Table of distance to the site's neighbours, substitution energy and change in volume per atom for point defects in crystals that contain titanium

The distance to the site's neighbours, substitution energy and change in volume per atom given below were computed for 13 point defects in crystals that contain titanium at the PBE level, with GPAW 26.7.0 used for all runs.

| crystal | crystal structure | defect | mean distance to neighbours (Å) | substitution energy (eV) | change in volume (%) |
|---|---|---|---|---|---|
| HfTi3O8 | Cmmm | V-doped, cell of 24 atoms | 1.958 | 2.45 | −0.637 |
| Ti5C2N3 | C2/m | Pb-doped, cell of 30 atoms | 2.291 | 9.11 | 3.641 |
| HfTiC2 | Pmmn | Mo-doped, cell of 32 atoms | 2.214 | 1.29 | −0.205 |
| Hf7TiC4N4 | Pmm2 | W-doped, cell of 32 atoms | 2.254 | 3.38 | −1.125 |
| TiSiO4 | Cmmm | Ta-doped, cell of 24 atoms | 1.989 | 0.76 | 1.750 |
| TiNbC | P3m1 | Ta-doped, cell of 27 atoms | 2.182 | −0.11 | −0.034 |
| Ti2GaAs3 | P-6m2 | Si-doped, cell of 24 atoms | 2.942 | 0.40 | 1.845 |
| TiAlGa | I-4m2 | Ni-doped, cell of 24 atoms | 2.763 | −0.25 | −1.639 |
| HfTiSiC | Pmc2_1 | S-doped, cell of 32 atoms | 2.408 | −0.34 | 2.667 |
| Ti4GeC3 | P-43m | P-doped, cell of 32 atoms | 2.373 | −2.44 | −0.748 |
| TiSiC2 | P3m1 | Al-doped, cell of 32 atoms | 2.033 | 1.36 | 1.026 |
| ZrTiSi2 | Pmn2_1 | Ge-doped, cell of 32 atoms | 2.691 | 0.35 | 0.463 |
| SrTiO3 | cubic perovskite | Pb-doped, cell of 35 atoms | 2.812 | 4.32 | 0.301 |

No clear relation between distance to the site's neighbours and substitution energy is seen in this table. The substitution energy of Pb-doped Ti5C2N3 (9.11 eV) and that of W-doped Hf7TiC4N4 (3.38 eV) differ clearly, even though their distance to the site's neighbours is almost the same (2.291 Å and 2.254 Å). The largest distance to the site's neighbours in the table is found for Si-doped Ti2GaAs3 (2.942 Å), and the smallest distance to the site's neighbours for V-doped HfTi3O8 (1.958 Å). The defects are neutral, and their energies refer to atoms exchanged with the pure elements.